### Crystals that contain oxygen: calculated band gap, formation energy and density

Here you find 9 crystals that contain oxygen with their band gap, formation energy and density, each calculated with PBE in GPAW 26.7.0.

| crystal | band gap (eV) | formation energy (eV/atom) | density (g/cm³) |
|---|---|---|---|
| MgO2 (fluorite) | 0.00 | -1.029 | 3.06 |
| YVSe2O2 (P-4m2) | 0.00 | -1.287 | 4.47 |
| Ba3Nb2O8 (R-3m) | 4.56 | -2.922 | 5.17 |
| NbVO4 (P2_1/c) | 0.00 | -2.304 | 5.63 |
| Ba3SrMn4O12 (P-3m1) | 0.54 | -2.207 | 5.84 |
| NaLaRu2O6 (P4/mmm) | 0.00 | -1.661 | 6.30 |
| CdSn3O4 (P4/mmm) | 0.00 | -0.851 | 6.77 |
| ZrHfO4 (P2_1/c) | 3.69 | -3.426 | 7.14 |
| ZnHgO2 (P3m1) | 0.00 | -0.757 | 8.27 |

The density ranges from 3.06 g/cm³ for MgO2 up to 8.27 g/cm³ for ZnHgO2. Knowing the density of a crystal here tells you little about its formation energy.

The densities here are likely slightly too low, since PBE usually gives volumes slightly above experiment.